Calculations with HSE03 in the unnamed code gave distance to the site's neighbours and change in volume per atom for 9 point defects in crystals that contain silicon, as tabulated below.

| crystal | crystal structure | defect | mean distance to neighbours (Å) | change in volume (%) |
|---|---|---|---|---|
| SiC | P3m1 | Co-doped, cell of 40 atoms | 1.95 | 0.489 |
| TiSi2 | Fddd | 25% Mg | 2.78 | 3.667 |
| Zr3Ti3SiGe2 | P-62m | Bi-doped, cell of 54 atoms | 2.90 | 1.088 |
| HfSi2 | Cmcm | Nb-doped, cell of 30 atoms | 2.75 | −0.946 |
| ZnCu2SiS4 | Pmn2_1 | Sb-doped, cell of 32 atoms | 2.50 | 3.341 |
| NiSi | P2_13 | In-doped, cell of 32 atoms | 2.57 | 2.469 |
| CoSi2 | fluorite | Sn-doped, cell of 24 atoms | 2.63 | 6.905 |
| MgSiN2 | Pna2_1 | Sb-doped, cell of 32 atoms | 2.40 | 3.580 |
| ZnSiP2 | I-42d | 10% Sn | 2.48 | 1.813 |

The data show no consistent pattern between change in volume per atom and distance to the site's neighbours. The largest change in volume per atom in the table belongs to Sn-doped CoSi2 at 6.905 %, the smallest to Nb-doped HfSi2 at −0.946 %.